## Computed distance to the site's neighbours and change in volume per atom for a set of point defects in crystals that contain copper

Below are 9 point defects in crystals that contain copper. For each one, unnamed-code calculations at the LDA level give the distance to the site's neighbours and change in volume per atom shown.

| crystal | crystal structure | defect | mean distance to neighbours (Å) | change in volume (%) |
|---|---|---|---|---|
| GaCuTeSe | I2_12_12_1 | P-doped, cell of 32 atoms | 2.258 | -1.0 |
| Al4Cu15 | P4/mmm | 25% Zn | 2.528 | -0.4 |
| Cu2AgSn | P2_1/m | 6.25% Fe | 2.698 | -0.2 |
| NiCu2 | fluorite | Co-doped, cell of 24 atoms | 2.302 | 0.0 |
| Al2CoCu | Cmmm | Li-doped, cell of 36 atoms | 2.430 | 0.1 |
| SrCuSO | Pm | Se-doped, cell of 32 atoms | 2.246 | 0.7 |
| ZnCu2GeSe4 | I-4 | 10% Mn | 2.398 | 0.9 |
| NiCu | P4/mmm | 6.25% Pt | 2.517 | 1.7 |
| Al2Cu | I4/mcm | 25% Ti | 2.629 | 6.1 |

The distance to the site's neighbours and the change in volume per atom show no clear relation in this table.